# Computed minimum optical phonon frequency and Debye temperature for a set of crystals of two elements

Below are 9 crystals of two elements with their minimum optical phonon frequency and Debye temperature. Every value comes from a PBEsol calculation in the unnamed code.

| crystal | min. optical phonon at Γ (cm⁻¹) | elastic Debye temperature (K) |
|---|---|---|
| TiMo (Cmmm) | 175 | 346.60 |
| ScAl3 (Cu3Au type) | 241 | 623.02 |
| V3W5 (Im-3m) | 148 | 363.47 |
| LiGa2 (fluorite) | 112 | 175.44 |
| Ta5Mo3 (P4/mmm) | 38 | 276.07 |
| V7Co (I4/mmm) | 163 | 459.89 |
| NiSn2 (P-3m1) | 86 | 221.21 |
| ZrO2 (Pca2_1) | 124 | 614.54 |
| Nb2Mo3 (C2/m) | 151 | 416.66 |

The minimum optical phonon frequency and the Debye temperature tend to rise together: a higher minimum optical phonon frequency usually comes with a higher Debye temperature. TiMo and ZrO2 go against the tendency. With 175 cm⁻¹ against 124 cm⁻¹, the minimum optical phonon frequency of TiMo is higher, while its Debye temperature, 346.60 K, is lower than that of ZrO2, 614.54 K. ScAl3 has the highest minimum optical phonon frequency in the table, 241 cm⁻¹, and Ta5Mo3 has the lowest, at 38 cm⁻¹.